## Point defects in crystals that contain tellurium: outward shift of the neighbours, defect formation energy and maximum shift of a host atom

Here are 16 point defects in crystals that contain tellurium. We calculated their outward shift of the neighbours, defect formation energy and maximum shift of a host atom with rev-vdW-DF2, using VASP 6.6.1.

| crystal | crystal structure | defect | mean outward shift of neighbours (Å) | defect formation energy (eV) | max. shift of a host atom (Å) |
|---|---|---|---|---|---|
| Mo2Te2SeS | P3m1 | S-on-Se antisite, cell of 24 atoms | -0.028 | -0.5 | 0.030 |
| W2Mo2Te3Se5 | P3m1 | Mo-on-W antisite (next to 6 Se), cell of 36 atoms | 0.000 | -0.4 | 0.005 |
| NbW3Te8 | Pm | Te vacancy (site 3 of 8), cell of 23 atoms | -0.039 | 2.8 | 0.223 |
| BiSb5Te9 | P3m1 | Te vacancy (site 1 of 9), cell of 44 atoms | -0.133 | 1.5 | 0.145 |
| Ge2Sb2Te5 | P-3m1 | Te-on-Sb antisite, cell of 36 atoms | 0.037 | 0.9 | 0.099 |
| MgSnTeS | R3m | Te vacancy, cell of 27 atoms | -0.092 | 1.5 | 0.386 |
| Ga7InTe3Se5 | P3m1 | Te-on-Se antisite (site 1 of 5), cell of 48 atoms | 0.102 | 0.4 | 0.103 |
| AlBiSb2Te5 | P3m1 | Te vacancy (site 3 of 5), cell of 35 atoms | -0.366 | 1.4 | 0.367 |
| WTeSe | P-3m1 | Te vacancy, cell of 23 atoms | -0.130 | 2.4 | 0.166 |
| ScGe2SbTe5 | P3m1 | Sc vacancy, cell of 35 atoms | -0.051 | 4.3 | 0.691 |
| Ga2TeSe | P-6m2 | Te vacancy, cell of 31 atoms | -0.272 | 2.1 | 0.287 |
| WMoTe2Se2 | P-6m2 | Se-on-Te antisite, cell of 24 atoms | -0.040 | -0.8 | 0.042 |
| MoTeSe | P-6m2 | Se-on-Te antisite, cell of 24 atoms | -0.037 | -0.7 | 0.038 |
| Pt4TeSe3S4 | Cm | Pt-on-S antisite (site 2 of 4), cell of 24 atoms | -0.007 | 1.0 | 0.140 |
| HfNbTe4 | P-6m2 | Hf-on-Nb antisite, cell of 24 atoms | 0.062 | -0.7 | 0.123 |
| ZrPbTe3 | R3m | Zr vacancy, cell of 34 atoms | -0.017 | 3.5 | 0.119 |

Which crystal has the largest maximum shift of a host atom? That's the Sc vacancy in ScGe2SbTe5, at 0.691 Å. The smallest belongs to the Mo-on-W antisite in W2Mo2Te3Se5, at 0.005 Å. Now compare the defect formation energy with the maximum shift of a host atom. A higher defect formation energy mostly comes with a larger maximum shift of a host atom.

The trend isn't perfect. Compare the Zr vacancy in ZrPbTe3 with the Te vacancy in AlBiSb2Te5. Defect formation energy: 3.5 eV and 1.4 eV. Maximum shift of a host atom: 0.119 Å and 0.367 Å. So the Zr vacancy in ZrPbTe3 has the higher defect formation energy, but its maximum shift of a host atom is smaller. Average the maximum shift of a host atom over the 4 crystals that contain molybdenum. You get 0.029 Å. Over the rest, 0.237 Å.